**Crystals of space group C2/m that contain oxygen: calculated effective hole masses**

We calculated effective hole masses for 10 crystals of space group C2/m that contain oxygen. The method was r2SCAN, and the program was VASP. All structures come from an earlier relaxation with PBEsol. The mean atomic mass column is derived from the formula alone.

| crystal | mean atomic mass (u) | hole mass (mₑ) |
|---|---|---|
| Cu7AgO4 | 51.39 | 0.65 |
| SiGe3O8 | 31.16 | 1.30 |
| Si6GeSnO16 | 25.66 | 1.30 |
| Mg2As2O7 | 28.22 | 1.42 |
| LiScZr2O6 | 33.03 | 1.43 |
| SiSn3O8 | 42.68 | 1.50 |
| Li3AlGa2O6 | 23.60 | 1.66 |
| La4Y2O9 | 58.50 | 1.77 |
| Ti3SiO8 | 24.97 | 2.12 |
| ScInO3 | 41.55 | 2.75 |

Of all entries, ScInO3 has the largest effective hole mass (2.75 mₑ). Cu7AgO4 has the smallest (0.65 mₑ). The effective hole mass and the mean atomic mass show no clear relation in this table.